**Table of computed minimum direct gaps for crystals that contain arsenic**

Below we give the minimum direct gaps for 11 crystals that contain arsenic, as calculated with LDA in SIESTA 5.4.2. We relax all crystal structures with PBE+D3(BJ) before these calculations. Unlike the other columns, the mean atomic mass is not a calculated result. It follows from the formula alone.

```json
[
  {"crystal": "CaAsTe3", "structure": "R-3", "mean atomic mass (u)": 99.6, "minimum direct gap (eV)": 0.77},
  {"crystal": "As2Te2Se", "structure": "R-3m", "mean atomic mass (u)": 96.8, "minimum direct gap (eV)": 0.15},
  {"crystal": "TaGaAs2Br2", "structure": "Pm", "mean atomic mass (u)": 93.4, "minimum direct gap (eV)": 0.77},
  {"crystal": "As4Se3S3", "structure": "Cm", "mean atomic mass (u)": 63.3, "minimum direct gap (eV)": 0.81},
  {"crystal": "Nb2PbAs2O9", "structure": "I4/mmm", "mean atomic mass (u)": 49.1, "minimum direct gap (eV)": 1.15},
  {"crystal": "Ti2AsPCl2", "structure": "Pm", "mean atomic mass (u)": 45.4, "minimum direct gap (eV)": 0.65},
  {"crystal": "AlB5As6", "structure": "P-6m2", "mean atomic mass (u)": 44.2, "minimum direct gap (eV)": 0.59},
  {"crystal": "As2O3", "structure": "P2_1/c", "mean atomic mass (u)": 39.6, "minimum direct gap (eV)": 3.74},
  {"crystal": "ScAl2AsP2", "structure": "P-6m2", "mean atomic mass (u)": 39.3, "minimum direct gap (eV)": 0.58},
  {"crystal": "Al2AsPO8", "structure": "P222", "mean atomic mass (u)": 24.0, "minimum direct gap (eV)": 3.40},
  {"crystal": "B4AsN3", "structure": "Pmm2", "mean atomic mass (u)": 20.0, "minimum direct gap (eV)": 0.58}
]
```

With 3.74 eV, As2O3 reaches the largest minimum direct gap of the set. As2Te2Se marks the other end with 0.15 eV. No systematic connection between minimum direct gap and mean atomic mass appears in these data.